### Crystals of two elements: band gaps

The table lists the band gaps of 17 crystals of two elements, calculated with HSE06 in VASP. The crystal structures come from an earlier relaxation with PBEsol. Unlike the other columns, the mean atomic mass follows from the formula rather than from the calculations.

```
crystal            mean atomic mass (u)  band gap (eV)
AlF3 (R-3c)                       20.99          10.31
CsF (rock salt)                   75.95           7.38
SrCl2 (I4_1/amd)                  52.84           6.92
TiO2 (P4_2/mnm)                   26.62           3.32
Rb2S (P6_3/mmc)                   67.67           3.17
TlCl (rock salt)                 119.91           2.96
WO3 (P-42_1m)                     57.96           2.32
PtO (P4_2/mmc)                   105.54           1.00
Si7Ge5 (P3m1)                     46.65           0.82
RuSi (P2_13)                      64.58           0.76
Si3Ge13 (P3m1)                    64.28           0.75
ScIr (CsCl type)                 118.59           0.00
Fe2N (P-3m1)                      41.90           0.00
AlTe (rock salt)                  77.29           0.00
PtSi4 (Ccce)                      61.48           0.00
NiSb (NiAs type)                  90.23           0.00
NiO (zinc blende)                 37.35           0.00
```

These results do not tie the band gap to the mean atomic mass in any consistent way.